### Electron affinity, band gap and ionisation energy calculated for films that contain tellurium

Listed below are the electron affinity, band gap and ionisation energy of 8 films that contain tellurium. The values were calculated with VASP 6.6.1 at the rSCAN level. All calculations were carried out on structures previously relaxed with r2SCAN.

```json
[
  {"crystal": "YTeCl(11-20)", "crystal structure": "P6_3mc", "film": "8.5 Å", "electron affinity (eV)": 3.5, "band gap (eV)": 2.125, "ionisation energy (eV)": 5.601},
  {"crystal": "Mg5Te3Se2(100)", "crystal structure": "C2/m", "film": "9.2 Å", "electron affinity (eV)": 3.4, "band gap (eV)": 2.039, "ionisation energy (eV)": 5.470},
  {"crystal": "HgCdTe2(11-20)", "crystal structure": "P3m1", "film": "6.9 Å", "electron affinity (eV)": 3.9, "band gap (eV)": 1.690, "ionisation energy (eV)": 5.571},
  {"crystal": "Sc2Ge2Te4Se(010)", "crystal structure": "Cm", "film": "11.5 Å", "electron affinity (eV)": 3.8, "band gap (eV)": 1.322, "ionisation energy (eV)": 5.164},
  {"crystal": "Pb4Te3S(100)", "crystal structure": "C2/m", "film": "21.8 Å", "electron affinity (eV)": 4.3, "band gap (eV)": 1.036, "ionisation energy (eV)": 5.311},
  {"crystal": "SnPb4Te5(11-20)", "crystal structure": "R-3m", "film": "9.1 Å", "electron affinity (eV)": 3.9, "band gap (eV)": 0.996, "ionisation energy (eV)": 4.856},
  {"crystal": "Sc2GeTe4(100)", "crystal structure": "I-4m2", "film": "5.8 Å", "electron affinity (eV)": 4.2, "band gap (eV)": 0.935, "ionisation energy (eV)": 5.138},
  {"crystal": "ZnHg2Te3(010)", "crystal structure": "Imm2", "film": "13.8 Å", "electron affinity (eV)": 4.3, "band gap (eV)": 0.891, "ionisation energy (eV)": 5.225}
]
```

The band gaps range from 0.891 eV for ZnHg2Te3(010) to 2.125 eV for YTeCl(11-20). A broad inverse correlation between band gap and electron affinity is observed, with a larger band gap mostly going together with a smaller electron affinity. An exception is provided by Pb4Te3S(100) and Sc2GeTe4(100): Pb4Te3S(100) has the larger band gap (1.036 eV against 0.935 eV), yet its electron affinity is larger (4.3 eV against 4.2 eV).